Computed values for crystals with the wurtzite structure: lattice parameter a and density

The table below lists the calculated lattice parameter a and density of 12 crystals with the wurtzite structure, obtained with PET-OMAD-S+D3(BJ) in UPET 0.3.1. The mean atomic mass in the table requires no calculation, since it follows from the formula.

| crystal | a (Å) | density (g/cm³) | mean atomic mass (u) |
|---|---|---|---|
| SiC | 3.06 | 3.27 | 20 |
| ZnS | 3.75 | 4.33 | 49 |
| GaP | 3.80 | 4.28 | 50 |
| LiCl | 3.82 | 1.84 | 21 |
| AlP | 3.83 | 2.41 | 29 |
| ZnSe | 3.93 | 5.53 | 72 |
| LiBr | 4.06 | 3.11 | 43 |
| CdS | 4.08 | 4.99 | 72 |
| MgSe | 4.17 | 3.39 | 52 |
| AgBr | 4.34 | 5.61 | 94 |
| AgI | 4.49 | 6.04 | 117 |
| MgTe | 4.50 | 3.94 | 76 |

The largest lattice parameter a in the table belongs to MgTe (4.50 Å), and the smallest to SiC (3.06 Å). There is a general trend for the lattice parameter a to be larger where the mean atomic mass is higher. Not every crystal follows this pattern. Compare ZnS and LiCl, whose mean atomic mass values are 49 u and 21 u, respectively. Although the mean atomic mass of ZnS is higher, its lattice parameter a (3.75 Å) is smaller than that of LiCl (3.82 Å). We see a further exception when comparing GaP with AlP. The mean atomic mass is higher for GaP than for AlP (50 u and 29 u), whereas the lattice parameter a of GaP, 3.80 Å, is smaller than the 3.83 Å of AlP.